The table holds 8 crystals that contain gallium. It lists their band gaps. ABINIT 10.8.3 was used to compute these with PW91. A separate relaxation with PBEsol gave the crystal structures. The mean atomic mass is not a calculated result. It follows from the formula.

| crystal | structure | band gap (eV) | mean atomic mass (u) |
|---|---|---|---|
| Ga2O3 | R-3c | 2.8 | 37.5 |
| YScGaN3 | P3m1 | 0.8 | 40.9 |
| ScGaInN3 | P3m1 | 1.6 | 45.3 |
| Ga2AsN | P3m1 | 0.0 | 57.1 |
| Ti4GaSn | P-6m2 | 0.0 | 63.3 |
| Al2Ga2Sb3As | Pm | 0.4 | 79.2 |
| Al3GaSb4 | P3m1 | 0.4 | 79.7 |
| AlGa2InSb4 | P3m1 | 0.0 | 96.0 |

Crystals with a larger band gap mostly have a lower mean atomic mass. This is a tendency, not a strict rule. Compare Al3GaSb4 with Ga2AsN. The band gap is larger for Al3GaSb4, at 0.4 eV against 0.0 eV. The mean atomic mass of Al3GaSb4, 79.7 u, is nevertheless higher than that of Ga2AsN, 57.1 u. Whether each of these crystals can be made remains open. Such calculations do not answer it. Some exist only on paper.